How crystals that contain cobalt compare: band gap and net spin moment per atom

We calculated the band gap and net spin moment per atom of 11 crystals that contain cobalt. The method was HSE06, and the program was VASP 6.6.1. The results fill the table below. The crystal structures were relaxed beforehand with a different method, r2SCAN. One column needs no calculation. The mean atomic mass comes straight from the formula.

| crystal | structure | band gap (eV) | net moment per atom (μB) | mean atomic mass (u) |
|---|---|---|---|---|
| Cs2ScCoBr6 | P-3m1 | 2.0 | 0.20 | 85 |
| Co2As2O7 | C2/m | 3.2 | 0.55 | 35 |
| Co3CuPd4O8 | R-3m | 0.0 | 0.13 | 50 |
| Cs2CoF6 | Fm-3m | 2.1 | 0.11 | 49 |
| Rb2CoF6 | Fm-3m | 2.3 | 0.11 | 38 |
| Ta2CoO6 | P4_2/mnm | 3.8 | 0.33 | 57 |
| CoCuPd2O4 | P2/m | 0.0 | 0.25 | 50 |
| NbAlCo2 | Heusler | 0.0 | 0.51 | 59 |
| Cr4CdCoO8 | F-43m | 4.0 | 1.07 | 36 |
| Cs3CoBr5 | I4/mcm | 4.1 | 0.33 | 95 |
| CoF2 | P4_2/mnm | 5.0 | 0.00 | 32 |

The net spin moment per atom and the mean atomic mass vary here without a clear connection. Group the crystals by whether they contain fluorine. The 3 that do have a mean net spin moment per atom of 0.07 μB. The others have 0.42 μB.